## Results for crystals that contain copper: volume per atom, Poisson's ratio, Debye temperature and Young's modulus

Each row gives the calculated volume per atom, Poisson's ratio, Debye temperature and Young's modulus for one of 9 crystals that contain copper. The calculations used PET-OMat-S, run in UPET 0.3.1.

```
crystal	volume per atom (Å³)	Poisson's ratio	elastic Debye temperature (K)	Young's modulus (GPa)
Ni2CuIr (Pmmm)	12.087	0.3100	380	230.4
Al2CoCu (Cmme)	12.521	0.2759	512	191.9
NiCu2Ru3Mo2 (C222)	13.436	0.3723	352	179.1
AlGaCu (half-Heusler)	16.109	0.3349	316	84.1
In2Ni2Cu (P3m1)	16.364	0.3676	250	81.7
Al2CuPt (P4mm)	14.561	0.3923	250	81.3
Co2CuAg3Sn2 (P-4m2)	16.159	0.3865	213	67.8
In6Ni2CuAg3Au3 (R3)	19.777	0.3999	165	48.9
MgCd2CuS4 (P3m1)	23.233	0.3730	234	42.7
```

The volume per atom ranges from 12.087 Å³ for Ni2CuIr to 23.233 Å³ for MgCd2CuS4. Where the volume per atom is larger, the Young's modulus is mostly lower. The trend does not hold for AlGaCu against Al2CuPt. Although AlGaCu has a larger volume per atom, 16.109 Å³ compared with 14.561 Å³, its Young's modulus of 84.1 GPa is higher than the 81.3 GPa of Al2CuPt.

It should be kept in mind that such calculations do not establish whether these crystals can all be made. Some exist only on paper.